Calculated values of volume per atom, formation energy and density across crystals that contain mercury

Below we give the volume per atom, formation energy and density for 10 crystals that contain mercury, as calculated with PBE in VASP 6.6.1. Unlike the other columns, the mean atomic mass is not a calculated result. It follows from the formula alone. As is usual for PBE, the calculated volumes are slightly too large and the densities correspondingly slightly too low.

```
crystal            structure  volume per atom (Å³)  formation energy (eV/atom)  density (g/cm³)  mean atomic mass (u)
HgTe                  P3_221                  33.7                     -0.1057             8.08                   164
AgHg               CsCl type                  20.5                      0.0840            12.47                   154
ZnCdHg4Te6                C2                  32.9                     -0.1832             7.35                   145
SrHg               CsCl type                  32.3                     -0.5445             7.40                   144
Mg2Hg3Te4S                Cm                  33.3                     -0.4688             5.94                   119
Mn3HgTe4               P-3m1                  26.5                     -0.1128             6.87                   109
RbHgBr3     cubic perovskite                  36.0                     -1.0270             4.85                   105
Zn3Hg3TeS5              P3m1                  25.0                     -0.3783             6.01                    90
ZnHgS2                    Cm                  23.3                     -0.4361             5.88                    83
Zn3HgSeS3               P3m1                  22.6                     -0.5799             5.25                    71
```

A higher mean atomic mass mostly goes with a higher density in this set. Compared with ZnHgS2, RbHgBr3 has a higher mean atomic mass (105 u against 83 u), yet a lower density (4.85 g/cm³ against 5.88 g/cm³), contrary to the trend.

A larger volume per atom explains why RbHgBr3 is less dense than ZnHgS2 even with heavier atoms. Its 36.0 Å³ per atom exceeds the 23.3 Å³ of ZnHgS2, and density depends on mean atomic mass divided by volume per atom. For the 4 entries that contain sulfur, the average density comes to 5.77 g/cm³, while the remaining entries average 7.84 g/cm³.